This table holds calculated values of distance to the site's neighbours and density of states near the Fermi level for 11 point defects in crystals that contain silicon. The calculations used PBE and were run in the unnamed code.

```
crystal,crystal structure,defect,mean distance to neighbours (Å),DOS within 0.4 eV of the Fermi level (states/eV per atom)
ZnAg6Si,Pmm2,"In-doped, cell of 32 atoms",2.97,0.29
ZrPt3Si4,Pm,"As-doped, cell of 32 atoms",2.78,0.49
NiPdSi2,P2_1/m,"Au-doped, cell of 32 atoms",2.69,0.34
CoNiPt2Si4,Pm,"Al-doped, cell of 32 atoms",2.62,0.32
Y2AlSi2,Immm,10% Ga,2.57,0.48
Ni3PtSi2Ge2,Amm2,25% Sb,2.55,0.39
CoSi2,fluorite,"Pt-doped, cell of 24 atoms",2.48,0.32
Co2NiSi6,I4/mmm,"Zn-doped, cell of 36 atoms",2.46,0.22
ScZnSi,P-6m2,"Ga-doped, cell of 36 atoms",2.44,0.42
YNbBe2SiGe,P3m1,25% Sb,2.33,0.29
AlCo4SiO8,F-43m,"Zn-doped, cell of 28 atoms",2.10,0.51
```

Of all entries, In-doped ZnAg6Si has the largest distance to the site's neighbours, 2.97 Å, and Zn-doped AlCo4SiO8 the smallest, 2.10 Å. We find no clear link between the distance to the site's neighbours and the density of states near the Fermi level for this set of crystals. Among the 4 crystals that contain cobalt, the distance to the site's neighbours averages 2.42 Å. Outside this group the average is 2.62 Å.